Below are calculated values of elastic constant C33 and mean nearest-neighbour distance for 11 crystals that contain bismuth. All calculations used PBE+D3(BJ) in the unnamed plane-wave code. The calculations do not address whether these crystals can all be made. Some have not been made.

| crystal | C33 (GPa) | mean nearest-neighbour distance (Å) |
|---|---|---|
| CuBiO2 (P4mm) | 66.5 | 2.120 |
| TaBiSe2S2 (P3m1) | 46.1 | 2.661 |
| BiSbS3 (R3m) | 39.8 | 2.737 |
| BiSbSe2S (R3m) | 43.4 | 2.811 |
| BiSbSe3 (R3m) | 47.6 | 2.865 |
| ScBiTe2Se (R3m) | 64.7 | 2.892 |
| BiAsTe2Se (R3m) | 49.4 | 2.920 |
| BiSbTe2S (R3m) | 48.8 | 2.963 |
| PdBi2 (I4/mmm) | 83.4 | 2.967 |
| Bi2TeSe (P3m1) | 50.5 | 3.029 |
| Bi2Te2Se (R-3m) | 46.0 | 3.057 |

Of all entries, PdBi2 has the highest elastic constant C33 (83.4 GPa). The lowest belongs to BiSbS3 (39.8 GPa). For these crystals, the elastic constant C33 is not a useful indicator of the mean nearest-neighbour distance. Mean elastic constant C33: 44.5 GPa for the 4 crystals that contain sulfur, 58.3 GPa for the rest.